The table below lists the effective electron mass, effective hole mass and band gap of 6 crystals of four elements, calculated with LDA+SOC in GPAW. The crystal structures had been relaxed with r2SCAN before these calculations. Unlike the other columns, the mean atomic mass is taken from the formula rather than from any calculation.

| crystal | electron mass (mₑ) | mean atomic mass (u) | hole mass (mₑ) | band gap (eV) |
|---|---|---|---|---|
| AlInAsP (P3m1) | 0.07 | 61.92 | 0.133 | 0.52 |
| CsKGe2I6 (R3m) | 0.25 | 107.87 | 0.203 | 0.83 |
| AlGa5As4P2 (Pmm2) | 0.06 | 61.44 | 0.139 | 0.85 |
| Al2Cu2TeS3 (C2) | 0.20 | 50.60 | 0.412 | 1.13 |
| Na3BSe2S (Cc) | 1.23 | 38.54 | 1.717 | 2.07 |
| Na3BSeS2 (C2/c) | 1.14 | 31.84 | 1.644 | 2.22 |

The largest effective electron mass in the table belongs to Na3BSe2S (1.23 mₑ), and the smallest to AlGa5As4P2 (0.06 mₑ). There is a general tendency for the effective electron mass to be larger in crystals whose effective hole mass is larger, with some departures. This does not hold for AlGa5As4P2 and AlInAsP. Although the effective hole mass of AlGa5As4P2 is larger (0.139 mₑ compared with 0.133 mₑ), its effective electron mass is smaller (0.06 mₑ compared with 0.07 mₑ). Of the crystals listed, 3 contain aluminium. Their mean effective electron mass is 0.11 mₑ, while the others have a mean of 0.87 mₑ.